Crystals that contain rhodium compared by mean nearest-neighbour distance, shear modulus and elastic constant C11

Here 18 crystals that contain rhodium are set side by side by their mean nearest-neighbour distance, shear modulus and elastic constant C11. Every value was computed with PET-OMat-S using UPET.

```
crystal,structure,mean nearest-neighbour distance (Å),shear modulus (GPa),C11 (GPa)
NaRhGe3,I4mm,2.61,14.02,78
Al3Cu2Rh,P4/mmm,2.59,35.76,147
CuRh,CsCl type,2.57,35.86,174
Ti4CoNiRh2,P4/mmm,2.65,26.37,181
YRh,CsCl type,2.97,43.59,190
Al3Rh,Cu3Au type,2.74,50.48,208
Li2ScVRh4,R-3m,2.54,52.14,208
AlRh,P3m1,2.54,58.58,231
Cu2AgRh,P3m1,2.60,49.38,231
TaAl2Rh,P4/mmm,2.78,66.68,244
TaRh,P4/nmm,2.63,57.12,256
InFe2Rh3,P-3m1,2.60,62.18,275
NbAlRhRu,P4mm,2.64,72.31,276
Al6PtRh4Ir,P4/mmm,2.60,60.81,282
Al6Co2RhIr3,P-3m1,2.54,87.22,340
AlRhRuMo,P4mm,2.61,110.78,377
VRh3,Cu3Au type,2.69,151.65,388
RhRu3,P-6m2,2.65,153.89,509
```

- As a rule, crystals with a higher elastic constant C11 here also have a higher shear modulus, though the pattern is not without exceptions.
- The comparison between Cu2AgRh and Li2ScVRh4 breaks the pattern. The elastic constant C11 is 231 GPa for Cu2AgRh and 208 GPa for Li2ScVRh4, but the shear modulus of Cu2AgRh, 49.38 GPa, is lower than the 52.14 GPa found for Li2ScVRh4.
- Also at odds with the trend are Al6PtRh4Ir and TaAl2Rh. The elastic constant C11 of Al6PtRh4Ir is higher (282 GPa against 244 GPa for TaAl2Rh), and yet TaAl2Rh shows a shear modulus of 66.68 GPa while that of Al6PtRh4Ir is 60.81 GPa, so it is Al6PtRh4Ir whose shear modulus is lower.
- NaRhGe3 has the lowest elastic constant C11 in the table (78 GPa), and RhRu3 the highest (509 GPa).
- Among the 3 entries that contain ruthenium, the mean elastic constant C11 is 387 GPa, while for the others it is 229 GPa.